Below are minimum optical phonon frequency, shear modulus and bulk modulus of 14 crystals of space group Pmm2. All values were calculated with PET-OMat-S in UPET.

```
crystal,min. optical phonon at Γ (cm⁻¹),shear modulus (GPa),bulk modulus (GPa)
HfTiCuP3,64,27.1,120.2
CoPdSiGe,131,50.9,155.8
MnFe2Pd7Pt2,69,65.5,156.7
CaMgAsCl,65,22.9,36.2
YHfNbAl,69,13.4,82.3
Ru5Mo3,89,112.8,265.9
Nb3AlRhMo3,121,90.3,199.8
TaGaCd2As4,34,13.8,51.8
CoIrSiGe,107,73.2,182.9
MgGaB2C2,41,57.1,109.3
In2Cu3Ag3,68,32.9,90.4
ZrNb2MoO8,83,111.1,182.0
ScZr2V,73,20.6,68.1
In2Co3Pd3Bi2,27,25.5,96.8
```

Shear modulus spans from 13.4 GPa for YHfNbAl to 112.8 GPa for Ru5Mo3. Shear modulus tends to be higher where bulk modulus is higher. YHfNbAl and CaMgAsCl go against this: YHfNbAl has the higher bulk modulus (82.3 GPa against 36.2 GPa) but the lower shear modulus (13.4 GPa against 22.9 GPa). Some of these crystals exist only on paper, and calculations of this kind do not show which ones can be made.